## Table of density and volume per atom for crystals of two elements

The density and volume per atom of 19 crystals of two elements are given below. These values come from calculations with PBE+D3(BJ) in VASP 6.6.1. The mean atomic masses require no calculation. They are taken from the formulas.

| crystal | mean atomic mass (u) | density (g/cm³) | volume per atom (Å³) |
|---|---|---|---|
| KRe3 (Fm-3m) | 149 | 15 | 16.04 |
| GaSb3 (Fm-3m) | 109 | 7 | 24.24 |
| Sn4Se3 (P-1) | 102 | 6 | 27.72 |
| SnSe2 (P-3m1) | 92 | 6 | 25.58 |
| SnSe2 (Amm2) | 92 | 5 | 28.06 |
| SnSe2 (P6_3mc) | 92 | 6 | 25.52 |
| EuS (rock salt) | 92 | 6 | 23.81 |
| WS2 (P1) | 83 | 8 | 17.38 |
| WS2 (P-3m1) | 83 | 7 | 20.30 |
| Se3Br (I4/mmm) | 79 | 5 | 25.45 |
| SnO (CsCl type) | 67 | 8 | 14.91 |
| TaF3 (ReO3 type) | 59 | 6 | 17.34 |
| SnH3 (R-3c) | 30 | 3 | 15.17 |
| NaP6 (P6/mmm) | 30 | 2 | 21.30 |
| HCl4 (Im-3m) | 29 | 3 | 18.73 |
| MgS (P1) | 28 | 2 | 22.22 |
| S3O (Cu3Au type) | 28 | 4 | 12.79 |
| CS3 (Im-3m) | 27 | 3 | 13.37 |
| H4C5 (P2_1/c) | 7 | 1 | 9.44 |

Compare any two crystals in the table. In most cases, the one with the higher mean atomic mass also has the larger volume per atom. KRe3 and Se3Br run against this tendency. Although KRe3 has the higher mean atomic mass (149 u, compared with 79 u for Se3Br), its volume per atom of 16.04 Å³ is smaller than the 25.45 Å³ of Se3Br.